**Table of shear modulus, elastic constant C44, density and formation energy for crystals that contain nickel**

This page collects the calculated shear modulus, elastic constant C44, density and formation energy of 11 crystals that contain nickel, obtained with MACE-MPA-0 in MACE 0.3.16.

| crystal | structure | shear modulus (GPa) | C44 (GPa) | density (g/cm³) | formation energy (eV/atom) |
|---|---|---|---|---|---|
| NiIr3Si4 | R3 | 82.3 | 70.7 | 12.07 | -0.5560 |
| Al2Ni7Sn2 | P-6m2 | 40.8 | 22.7 | 7.78 | -0.2718 |
| In2Ni3Sn | P6/mmm | 50.7 | 41.3 | 8.30 | -0.2150 |
| NiSiGe | half-Heusler | 36.5 | 32.1 | 5.95 | -0.2140 |
| Li6NiPb2 | P-62m | 13.1 | 7.8 | 5.07 | -0.1071 |
| Fe3Ni4Pt | P4/mmm | 88.6 | 121.5 | 10.36 | -0.0966 |
| Fe3NiN | Pm-3m | 93.0 | 93.7 | 7.58 | -0.0944 |
| Ni4Bi3Sb | P-6m2 | 45.6 | 58.3 | 10.51 | -0.0916 |
| Co3Ni3WMo | P-6m2 | 112.5 | 95.6 | 11.19 | -0.0551 |
| CrFe2Co2Ni7 | P-4m2 | 107.9 | 136.2 | 8.57 | -0.0303 |
| MnFe2Co2NiPdPt | R3m | 63.5 | 53.9 | 10.34 | 0.0349 |

The shear modulus ranges from 13.1 GPa for Li6NiPb2 to 112.5 GPa for Co3Ni3WMo. A higher elastic constant C44 tends to go with a higher shear modulus. One exception is NiSiGe compared with Al2Ni7Sn2: a higher elastic constant C44 (32.1 GPa against 22.7 GPa), but a lower shear modulus (36.5 GPa against 40.8 GPa). Mean shear modulus: 94.6 GPa for the 3 crystals that contain cobalt, 56.3 GPa for the others.